**Band gaps of crystals that contain selenium**

Here we give the band gaps for 13 crystals that contain selenium. These are calculated values, obtained with PBE in Elk 10.4.9. The mean atomic mass is not a calculated result. It follows directly from the chemical formula. It is worth remembering that PBE usually gives band gaps smaller than those measured.

```
crystal	mean atomic mass (u)	band gap (eV)
Cd2TeSe (P-4m2)	108	0.39
Na3SbSe4 (I-43m)	63	0.98
Pb2SeS (P4/mmm)	131	0.36
GeSe (rock salt)	76	0.00
PbSe (rock salt)	143	0.42
PdSe2 (Pa-3)	88	0.00
BiSe (rock salt)	144	0.00
BaAg2Se2 (P-3m1)	102	0.57
MgZnSe2 (P6_3mc)	62	1.55
Ge2SeS (R-3m)	64	0.00
SrSe (rock salt)	83	2.26
Zn2SeS (R-3m)	60	0.00
NaLuSe2 (R-3m)	89	1.92
```

Although the mean atomic mass of Na3SbSe4 (63 u) is close to that of Ge2SeS (64 u), their band gap differs clearly, at 0.98 eV and 0.00 eV. We see no consistent pattern linking mean atomic mass to band gap among these crystals. For the other crystals the mean band gap is 0.81 eV, whereas the 3 crystals that contain sulfur average 0.12 eV.